# Films that contain platinum: work function and net spin moment per atom

Calculations with PBEsol in VASP 6.6.1 gave the work function and net spin moment per atom of the 12 films that contain platinum in this table.

| crystal | crystal structure | film | work function (eV) | net moment per atom (μB) |
|---|---|---|---|---|
| CoPt(111) | – | 8 Å, Pt at the surface | 5.5 | 0.96 |
| FePt2Ru(110) | – | 8 Å, Ru at the surface | 5.3 | 0.82 |
| Co3Pt(111) | Cu3Au type | 8.3 Å | 5.3 | 1.43 |
| Co2CuPt(110) | Pmmm | 6.3 Å | 5.2 | 0.99 |
| FeNi2Pd2Pt(100) | C2 | 4.3 Å | 5.2 | 0.91 |
| Fe3Pt3Ge2(111) | – | 8 Å, Pt at the surface | 5.0 | 0.89 |
| Co3Ni3Pd2Pt(11-20) | – | 8 Å, Pt at the surface | 4.9 | 0.98 |
| GdScPt6(111) | – | 9 Å, Sc at the surface | 4.9 | 0.88 |
| Fe5Ni4Pt(110) | P4/mmm | 7.2 Å | 4.8 | 1.69 |
| Co2Ni2Pt(11-20) | R3m | 5.1 Å | 4.7 | 1.05 |
| NiCu2Pt(010) | C2/m | 6.6 Å | 4.7 | 0.11 |
| Fe3Ni2Pt(100) | C2/m | 7.7 Å | 4.3 | 1.67 |

Here the work function does not follow the net spin moment per atom in any clear pattern. The largest net spin moment per atom belongs to Fe5Ni4Pt(110), at 1.69 μB, and the smallest net spin moment per atom to NiCu2Pt(010), at 0.11 μB.